We calculated the band gaps of 6 crystals that contain boron. The method was BLYP, and the program was VASP 6.6.1. The results fill the table below. Before these calculations, the structures had been relaxed with PBE. No calculation went into the mean atomic mass. The formula determines it.

```
crystal    structure  mean atomic mass (u)  band gap (eV)
AlB6Sb7           R3                    67            0.9
Ag3BO3          R-3c                    55            1.0
Ba2HgB2O6       R-3m                    54            1.5
CsMn2B2       I4/mmm                    53            0.0
ScBN2           C2/m                    21            0.0
MnCrB8          C2/m                    19            0.0
```

There is a clear trend. A larger band gap tends to come with a higher mean atomic mass. A few crystals may break it. Ba2HgB2O6 and AlB6Sb7 go against the trend. The band gap is 1.5 eV for Ba2HgB2O6 and 0.9 eV for AlB6Sb7. But the mean atomic mass is 54 u for Ba2HgB2O6 and 67 u for AlB6Sb7, so it is lower for Ba2HgB2O6.